The table lists the calculated transverse speed of sound, bulk modulus and elastic constant C44 of 13 crystals of three elements, obtained at the PET-OMat-S level with UPET. No calculation was needed for the mean atomic mass, which followed from each formula.

```
crystal,structure,transverse speed of sound (km/s),bulk modulus (GPa),mean atomic mass (u),C44 (GPa)
Fe4CoPt5,P4/mmm,2.958,192.56,125.8,181
ZrHf4N5,R-3m,3.305,248.52,87.5,167
NbAl10W,P312,4.365,109.77,45.5,106
Sc2CN,R-3m,4.471,177.75,29.0,105
Mg3BeO4,I-42m,5.015,130.75,18.2,98
Ni6SiS2,I4mm,3.015,149.47,49.4,68
Co2NiCu,R-3m,2.990,185.95,60.0,68
TiCrSb,P-62m,2.090,98.11,73.9,50
Li2AlPd,F-43m,2.589,66.32,36.8,45
YPd4B,P6/mmm,2.395,137.35,87.6,39
BaSnS2,R-3m,2.304,45.23,80.0,36
In2Ni2Au,P3m1,1.775,104.97,108.8,30
Zr2NiPt,P4/mmm,1.210,145.24,109.1,26
```

Where the elastic constant C44 was higher, the transverse speed of sound was usually higher too. Not every pair followed this tendency. Fe4CoPt5 had the higher elastic constant C44 (181 GPa against 98 GPa for Mg3BeO4), yet its transverse speed of sound was lower: 2.958 km/s against 5.015 km/s.

Among these crystals, Mg3BeO4 had the highest transverse speed of sound, at 5.015 km/s, and Zr2NiPt the lowest, at 1.210 km/s. The 4 crystals that contain nickel had a mean transverse speed of sound of 2.248 km/s, the rest one of 3.277 km/s.